## Calculated minimum direct gaps of crystals that contain selenium

The table below lists the minimum direct gaps of 15 crystals that contain selenium, calculated at the HSE06@PBE level with GPAW 26.7.0. Prior to these calculations, all structures were relaxed with PBEsol. Unlike the other columns, the mean atomic mass was obtained from the formula rather than from the calculations.

<table>
<tr><th>crystal</th><th>mean atomic mass (u)</th><th>minimum direct gap (eV)</th></tr>
<tr><td>GaTlTeSe (Fmmm)</td><td>120.2</td><td>0.639</td></tr>
<tr><td>Pb5Te2Se3 (C2/m)</td><td>152.8</td><td>0.743</td></tr>
<tr><td>Bi2Se2O (P4/nmm)</td><td>118.4</td><td>1.023</td></tr>
<tr><td>Sr3GeSe (P3m1)</td><td>82.9</td><td>1.169</td></tr>
<tr><td>Zr3HfSe8 (P-43m)</td><td>90.3</td><td>1.528</td></tr>
<tr><td>CdPbSe2 (P-4m2)</td><td>119.4</td><td>1.615</td></tr>
<tr><td>In2CdSe4 (I-4)</td><td>94.0</td><td>1.674</td></tr>
<tr><td>ZnGa2Se4 (Ama2)</td><td>74.4</td><td>1.742</td></tr>
<tr><td>KLiSe2 (P6_3/mmc)</td><td>51.0</td><td>1.805</td></tr>
<tr><td>Mg2Zn3CdSe6 (P3m1)</td><td>69.2</td><td>2.035</td></tr>
<tr><td>RbInSe2 (R-3m)</td><td>89.6</td><td>2.077</td></tr>
<tr><td>Ge3SnSe8 (P-4)</td><td>80.7</td><td>2.200</td></tr>
<tr><td>Mg4Pb4SeS7 (Cm)</td><td>76.8</td><td>2.248</td></tr>
<tr><td>Zn3Se2S (Cmc2_1)</td><td>64.4</td><td>2.738</td></tr>
<tr><td>Na3CaYSe4 (P-43m)</td><td>57.1</td><td>3.657</td></tr>
</table>

The minimum direct gap is largest for Na3CaYSe4 (3.657 eV) and smallest for GaTlTeSe (0.639 eV). The mean atomic mass tends to decrease as the minimum direct gap increases, so that crystals whose minimum direct gap is larger mostly show a lower mean atomic mass. This trend does not hold for every pair, however. Of Mg4Pb4SeS7 and KLiSe2, Mg4Pb4SeS7 has the larger minimum direct gap (2.248 eV against 1.805 eV), yet its mean atomic mass (76.8 u) is higher than that of KLiSe2 (51.0 u).